For 9 films that contain oxygen, electron affinity, band gap and ionisation energy were calculated with r2SCAN in VASP and are tabulated below. The underlying crystal structures were obtained by relaxation with PBEsol.

```json
[
  {"crystal": "Al2O3(0001)", "crystal structure": "R-3c", "film": "10.9 Å", "electron affinity (eV)": 1.3, "band gap (eV)": 5.63, "ionisation energy (eV)": 6.9},
  {"crystal": "ZrHfO4(100)", "crystal structure": "Pmmn", "film": "7.1 Å", "electron affinity (eV)": 2.0, "band gap (eV)": 4.04, "ionisation energy (eV)": 6.1},
  {"crystal": "LiAlO2(001)", "crystal structure": "P4_12_12", "film": "9.4 Å", "electron affinity (eV)": 2.1, "band gap (eV)": 4.49, "ionisation energy (eV)": 6.6},
  {"crystal": "MgO(110)", "crystal structure": "rock salt", "film": "8.9 Å", "electron affinity (eV)": 2.2, "band gap (eV)": 2.61, "ionisation energy (eV)": 4.8},
  {"crystal": "CO2(001)", "crystal structure": "P4_12_12", "film": "5.6 Å", "electron affinity (eV)": 3.5, "band gap (eV)": 6.01, "ionisation energy (eV)": 9.5},
  {"crystal": "Hf2Ti2SO7(100)", "crystal structure": "–", "film": "8 Å, S at the surface", "electron affinity (eV)": 4.4, "band gap (eV)": 3.28, "ionisation energy (eV)": 7.6},
  {"crystal": "TiO2(001)", "crystal structure": "–", "film": "7 Å, O at the surface", "electron affinity (eV)": 4.6, "band gap (eV)": 1.89, "ionisation energy (eV)": 6.5},
  {"crystal": "CoAgO2(11-20)", "crystal structure": "R-3m", "film": "7.1 Å", "electron affinity (eV)": 4.6, "band gap (eV)": 0.15, "ionisation energy (eV)": 4.7},
  {"crystal": "Ag6TeO6(11-20)", "crystal structure": "R-3", "film": "5.1 Å", "electron affinity (eV)": 4.9, "band gap (eV)": 0.15, "ionisation energy (eV)": 5.0}
]
```

A larger band gap tends to go with a higher ionisation energy. An exception is LiAlO2(001): its band gap is larger than that of Hf2Ti2SO7(100) (4.49 eV against 3.28 eV), yet its ionisation energy is lower (6.6 eV against 7.6 eV).